All entries in the table come from r2SCAN calculations in GPAW and give the density of states near the Fermi level and substitution energy of 10 point defects in crystals that contain titanium.

```
crystal,crystal structure,defect,DOS within 0.4 eV of the Fermi level (states/eV per atom),substitution energy (eV)
TiMoC2,R-3m,"Pb-doped, cell of 28 atoms",0.3,6.8
TiMoN2,P3m1,"In-doped, cell of 32 atoms",0.5,3.3
TiSi2,Cmcm,"W-doped, cell of 30 atoms",0.3,2.0
ZrTi2N3,P-3m1,"Ta-doped, cell of 24 atoms",0.4,1.6
TiVSi4,P2_1/m,"W-doped, cell of 24 atoms",0.4,1.2
Ti3Sn,P6_3/mmc,"Pb-doped, cell of 24 atoms",1.1,0.8
TiCrP,P-62m,"Nb-doped, cell of 27 atoms",0.6,0.4
TiC,rock salt,"Ta-doped, cell of 32 atoms",0.2,0.0
Hf2TiC3,P-3m1,"Zr-doped, cell of 24 atoms",0.1,-0.1
TiAl,WC type,"Si-doped, cell of 36 atoms",1.0,-0.4
```

Within these crystals, the substitution energy gives little guide to the density of states near the Fermi level.

Only neutral defects are considered, and the pure elements serve as the reservoir for exchanged atoms.